**Survey of density of states near the Fermi level and formation energy in crystals that contain nitrogen**

Here are 12 crystals that contain nitrogen with their density of states near the Fermi level and formation energy. Every value was computed with PBE+D3(BJ), and the runs were done in VASP 6.6.1.

| crystal | structure | DOS within 0.2 eV of the Fermi level (states/eV per atom) | formation energy (eV/atom) |
|---|---|---|---|
| NbMoN2Cl2 | P-6m2 | 0.8 | -0.160 |
| CrN | I4/mmm | 0.6 | -0.242 |
| WSnSe2N2 | P4mm | 0.4 | 0.145 |
| ZrTiTe2N | R3m | 0.4 | -1.103 |
| InBPN | Cm | 0.3 | 0.280 |
| In2B2PN3 | P3m1 | 0.3 | 0.289 |
| B3SbN4 | Pmm2 | 0.2 | -0.042 |
| Ga2B3PN4 | R3m | 0.1 | -0.558 |
| CaS3N | R-3 | 0.1 | -0.528 |
| Ga2B2SbN3 | Pmm2 | 0.1 | -0.184 |
| Li2N3 | C2/m | 0.1 | 0.150 |
| Al2B2SbN3 | P3m1 | 0.1 | -0.526 |

The highest formation energy belongs to In2B2PN3 and the lowest formation energy to ZrTiTe2N, with 0.289 eV/atom and -1.103 eV/atom respectively. In this table, the formation energy and the density of states near the Fermi level show no clear relation to each other.